Calculated density and volume per atom of crystals of space group I2_12_12_1

In this round I calculated density and volume per atom for 8 crystals of space group I2_12_12_1 using MACE 0.3.16 with MACE-MPA-0+D3(BJ), and I list the values here. Unlike the other columns, the mean atomic mass needs no calculation beyond the formula.

| crystal | mean atomic mass (u) | density (g/cm³) | volume per atom (Å³) |
|---|---|---|---|
| InAgTeS | 96 | 5.567 | 28.5 |
| SnSeS | 77 | 4.559 | 27.9 |
| ZnSnSbP | 84 | 5.311 | 26.3 |
| ZnSnAsP | 72 | 5.048 | 23.8 |
| Zn2SeS | 60 | 4.758 | 21.1 |
| LaZrNO2 | 55 | 6.469 | 14.2 |
| ZnCdSiO4 | 39 | 5.015 | 12.8 |
| MgZnSiO4 | 26 | 3.752 | 11.5 |

Of the crystals in the table, InAgTeS has the largest volume per atom (28.5 Å³) and MgZnSiO4 the smallest volume per atom (11.5 Å³). I see a general tendency for a larger volume per atom to go with a higher mean atomic mass. The trend does not hold for SnSeS and ZnSnSbP. Although the volume per atom of SnSeS is larger (27.9 Å³ compared with 26.3 Å³), its mean atomic mass of 77 u is lower than the 84 u of ZnSnSbP. I split the table: the mean volume per atom is 12.8 Å³ for the 3 crystals that contain oxygen and 25.5 Å³ for the remaining ones.